### Films with (010) faces: electron affinity and minimum direct gap

This page collects the calculated electron affinity and minimum direct gap of 10 films with (010) faces, obtained with PBE+D3 in GPAW 26.7.0. Before these calculations, the crystal structures had been relaxed with PBEsol.

```
crystal,crystal structure,film,electron affinity (eV),minimum direct gap (eV)
GaInN2(010),Pmc2_1,11.7 Å,4.527,0.579
Al2GaP3(010),–,"12 Å, P at the surface",4.310,1.794
Ga3InSbAs3(010),Cm,10.4 Å,4.130,0.754
Ga5AsP4(010),Cm,7.8 Å,4.117,1.472
Cd3TeSeS(010),Cm,8.7 Å,4.091,1.528
GeTe2O6(010),P2_1/c,10.3 Å,4.059,2.450
BiSbTe2Se(010),Cm,8.5 Å,3.998,0.585
Al3Ga2As3P2(010),Cm,4.0 Å,3.723,2.053
AlGaPN(010),Cm,3.5 Å,3.105,2.871
AlHO2(010),Pnma,7.1 Å,2.540,3.965
```

The largest electron affinity belongs to GaInN2(010) at 4.527 eV, the smallest electron affinity to AlHO2(010) at 2.540 eV. Crystals with a larger electron affinity mostly have a smaller minimum direct gap. Not all crystals follow this. Al2GaP3(010) has a larger electron affinity than BiSbTe2Se(010) (4.310 eV against 3.998 eV) but a larger minimum direct gap (1.794 eV against 0.585 eV).